Using the unnamed code with r2SCAN, we computed the volume per atom and formation energy of 10 crystals that contain antimony. The table summarizes the results.

| crystal | volume per atom (Å³) | formation energy (eV/atom) |
|---|---|---|
| LaSbO4 (Pbcn) | 15.10 | -2.579 |
| Ca3Ag3SbP2 (P-62m) | 21.63 | -0.828 |
| LiSbS2 (P2_1/m) | 21.98 | -0.769 |
| Zr2Sb (I4/mmm) | 22.68 | -0.754 |
| GaIn6Sb7 (R3m) | 34.33 | -0.231 |
| Nb6BiSb (Pm-3) | 18.80 | -0.205 |
| NaAu4Sb2 (R-3m) | 22.82 | -0.129 |
| GeSnSb2Te5 (Cm) | 32.97 | -0.092 |
| Bi5Sb3 (R3m) | 34.97 | -0.004 |
| AlIn3B2Sb6 (C222) | 27.84 | 0.119 |

As the formation energy rises, the volume per atom mostly rises too, though not in every case. Compare Nb6BiSb and LiSbS2: Nb6BiSb has the higher formation energy, -0.205 eV/atom against -0.769 eV/atom, yet its volume per atom of 18.80 Å³ is smaller than the 21.98 Å³ found for LiSbS2. Of all entries, AlIn3B2Sb6 has the highest formation energy, at 0.119 eV/atom, and LaSbO4 the lowest, at -2.579 eV/atom.